### Crystals that contain aluminium and their Debye temperature, Young's modulus, lattice thermal conductivity at 300 K and volume per atom

We use UPET with PET-MAD-S 1.6 to calculate the Debye temperature, Young's modulus, lattice thermal conductivity at 300 K and volume per atom of 11 crystals that contain aluminium. The table shows the results.

| crystal | elastic Debye temperature (K) | Young's modulus (GPa) | lattice thermal conductivity at 300 K (W/(m K)) | volume per atom (Å³) |
|---|---|---|---|---|
| AlInAs2 (P-4m2) | 290 | 80.58 | 25.55 | 25.51 |
| Al2GaIn2P5 (R3m) | 379 | 99.16 | 31.27 | 22.49 |
| ScAlGaN3 (P3m1) | 825 | 368.20 | 10.18 | 9.63 |
| AlGa3P4 (P-43m) | 441 | 121.37 | 51.48 | 20.31 |
| GaAlP2 (P-4m2) | 467 | 120.32 | 48.76 | 20.39 |
| ScAlAs2 (P3m1) | 210 | 34.03 | 5.92 | 25.68 |
| Al3GaInN5 (R3m) | 673 | 256.80 | 80.31 | 11.62 |
| AlGa2InSb4 (P3m1) | 237 | 66.38 | 14.34 | 30.55 |
| Al3P2N (Imm2) | 653 | 166.12 | 55.72 | 16.53 |
| Al3GaInAs5 (R3m) | 329 | 91.81 | 24.13 | 23.96 |
| AlInBAs3 (Cm) | 366 | 115.95 | 22.66 | 20.97 |

Crystals with a higher Young's modulus tend to have a higher Debye temperature as well. AlGa3P4 does not follow this trend. Its Young's modulus is higher than that of GaAlP2 (121.37 GPa against 120.32 GPa), but its Debye temperature is lower (441 K against 467 K). If we split the table, the 3 crystals that contain nitrogen reach a mean Debye temperature of 717 K, and the rest reach 340 K.